Below are calculated values of the minimum direct gaps for 9 crystals that contain lithium. The method throughout was HSE06, run in PySCF 2.15.1. The crystal structures had been relaxed beforehand with r2SCAN. The column of mean atomic mass comes from the chemical formula, not from the calculations.

```
crystal	minimum direct gap (eV)	mean atomic mass (u)
LiAlSi (half-Heusler)	2.34	20.7
LiCl (rock salt)	7.74	21.2
LiBrO3 (R3m)	5.34	27.0
LiGaSi (half-Heusler)	1.81	34.9
Li3Sb (Fm-3m)	3.00	35.6
Li3Sb (P6_3/mmc)	2.49	35.6
CsLi3S2 (P-3m1)	3.77	36.3
LiInSi (half-Heusler)	1.13	49.9
LiI (rock salt)	5.18	66.9
```

In this table there is no clear relation between mean atomic mass and minimum direct gap. Splitting the table, the 3 crystals that contain silicon average 1.76 eV in minimum direct gap, and the rest average 4.59 eV.